**Distance to the site's neighbours and density of states near the Fermi level for a set of point defects in crystals that contain selenium**

The table below gives calculated values of the distance to the site's neighbours and density of states near the Fermi level for 13 point defects in crystals that contain selenium. All calculations used r2SCAN+D3(BJ) as implemented in the unnamed plane-wave code.

```
crystal,crystal structure,defect,mean distance to neighbours (Å),DOS within 0.4 eV of the Fermi level (states/eV per atom)
PtSe2,CdI2 type,"Ge-doped, cell of 27 atoms",2.5490,0.135
Sn2TeSeS2,Cm,"P-doped, cell of 24 atoms",2.5992,0.239
ZrTiSe4,P2/m,6.25% Bi,2.9491,0.331
PdPt5Se12,C2/m,"As-doped, cell of 36 atoms",2.4732,0.178
GeSeS,P-3m1,4.17% In,2.6696,0.174
Hf3WSe8,Pmm2,"P-doped, cell of 24 atoms",2.5215,0.363
In3Se4,R-3m,"P-doped, cell of 28 atoms",2.4985,0.130
W2Te3Se,Pm,25% Nb,2.8329,0.307
PtTeSe,P3m1,16.7% P,2.4479,0.244
Zr2HfTe2Se2S2,C2,"Ta-doped, cell of 27 atoms",2.6317,0.250
TiSe2,CdI2 type,11.1% Hf,2.6317,0.278
TaSe2,P6_3/mmc,"P-doped, cell of 36 atoms",2.4390,0.520
Pt5Te2Se8,P-3m1,"S-doped, cell of 45 atoms",2.4627,0.272
```

Comparing the density of states near the Fermi level with the distance to the site's neighbours across the table reveals no clear trend.